Mean nearest-neighbour distance and surface energy of films that contain tantalum

This entry records mean nearest-neighbour distance and surface energy for 12 films that contain tantalum. None of the values are measured: each comes from a SevenNet-0 calculation in SevenNet 0.13.0.

\begin{tabular}{lrrrr}
\hline
crystal & crystal structure & film & mean nearest-neighbour distance (Å) & surface energy (J/m²) \\
\hline
Ta2VC3(010) & C2/c & 4.6 Å & 2.113 & 2.9 \\
TaNb3V2C6(100) & C2/m & 9.2 Å & 2.101 & 2.6 \\
Ta2C(10-10) & CdI2 type & 5.4 Å & 2.132 & 3.1 \\
TiTa2(0001) & P-3m1 & 11.3 Å & 2.703 & 2.6 \\
Ta2Si(101) & I4/mcm & 3.9 Å & 2.637 & 2.3 \\
TaNbC2(100) & C2/m & 11.0 Å & 2.176 & 2.8 \\
YTaO4(100) & P2\_1 & 5.2 Å & 1.997 & 0.9 \\
TaNbAsP(010) & Imm2 & 6.8 Å & 2.551 & 1.8 \\
TaC(110) & rock salt & 12.6 Å & 2.184 & 2.7 \\
TaW6(001) & C2/m & 14.0 Å & 2.674 & 4.0 \\
Ta2AlGa(110) & Pmmm & 9.3 Å & 2.754 & 1.6 \\
LiTaO2(11-20) & P6\_3/mmc & 7.2 Å & 2.027 & 1.6 \\
\hline
\end{tabular}

Surface energy runs from 0.9 J/m² for YTaO4(100) up to 4.0 J/m² for TaW6(001). Sorting by mean nearest-neighbour distance does not bring the surface energy into any recognisable order here. With a mean nearest-neighbour distance of 2.703 Å, TiTa2(0001) is very near TaW6(001) at 2.674 Å. The surface energy is another matter: 2.6 J/m² against 4.0 J/m².